The table lists the band gap, ionisation energy and electron affinity of 12 films with (001) faces, as calculated with SCAN in VASP. The crystal structures had been relaxed with r2SCAN before these calculations.

```json
[
  {"crystal": "YN(001)", "crystal structure": "rock salt", "film": "22.1 Å", "band gap (eV)": 0.56, "ionisation energy (eV)": 3.37, "electron affinity (eV)": 2.81},
  {"crystal": "YbS(001)", "crystal structure": "rock salt", "film": "11.3 Å", "band gap (eV)": 2.37, "ionisation energy (eV)": 5.24, "electron affinity (eV)": 2.87},
  {"crystal": "RbF(001)", "crystal structure": "rock salt", "film": "8.6 Å", "band gap (eV)": 5.68, "ionisation energy (eV)": 6.09, "electron affinity (eV)": 0.41},
  {"crystal": "CaC2(001)", "crystal structure": "I4/mmm", "film": "15.8 Å", "band gap (eV)": 1.90, "ionisation energy (eV)": 6.39, "electron affinity (eV)": 4.49},
  {"crystal": "CaBr2(001)", "crystal structure": "rutile", "film": "11.0 Å", "band gap (eV)": 4.87, "ionisation energy (eV)": 6.63, "electron affinity (eV)": 1.76},
  {"crystal": "TaAlO4(001)", "crystal structure": "P2/c", "film": "4.9 Å", "band gap (eV)": 3.12, "ionisation energy (eV)": 7.08, "electron affinity (eV)": 3.96},
  {"crystal": "MgC2(001)", "crystal structure": "I4/mmm", "film": "11.2 Å", "band gap (eV)": 2.68, "ionisation energy (eV)": 7.08, "electron affinity (eV)": 4.40},
  {"crystal": "AgReO4(001)", "crystal structure": "I4_1/a", "film": "8.5 Å", "band gap (eV)": 2.17, "ionisation energy (eV)": 7.40, "electron affinity (eV)": 5.23},
  {"crystal": "YNbO4(001)", "crystal structure": "P2/c", "film": "10.5 Å", "band gap (eV)": 3.88, "ionisation energy (eV)": 7.48, "electron affinity (eV)": 3.61},
  {"crystal": "GeO2(001)", "crystal structure": "P4_12_12", "film": "10.8 Å", "band gap (eV)": 2.70, "ionisation energy (eV)": 8.35, "electron affinity (eV)": 5.65},
  {"crystal": "NaIO4(001)", "crystal structure": "I4_1/a", "film": "5.9 Å", "band gap (eV)": 2.94, "ionisation energy (eV)": 8.66, "electron affinity (eV)": 5.72},
  {"crystal": "Ta2O5(001)", "crystal structure": "C2/c", "film": "8.0 Å", "band gap (eV)": 3.37, "ionisation energy (eV)": 8.70, "electron affinity (eV)": 5.32}
]
```

The electron affinity of NaIO4(001), 5.72 eV, is the largest value in the table. At the other end, 0.41 eV is obtained for RbF(001). In general, the ionisation energy is higher where the electron affinity is larger. CaC2(001) and YNbO4(001) go against this. Although the electron affinity of CaC2(001) (4.49 eV) is larger than that of YNbO4(001) (3.61 eV), a lower ionisation energy is obtained for CaC2(001): 6.39 eV against 7.48 eV. The tendency is also broken by YN(001) and RbF(001). With 2.81 eV, the electron affinity of YN(001) is larger than the 0.41 eV of RbF(001), whereas its ionisation energy of 3.37 eV is lower than the 6.09 eV of RbF(001). The mean electron affinity is 4.92 eV for the 6 crystals that contain oxygen and 2.79 eV for all others.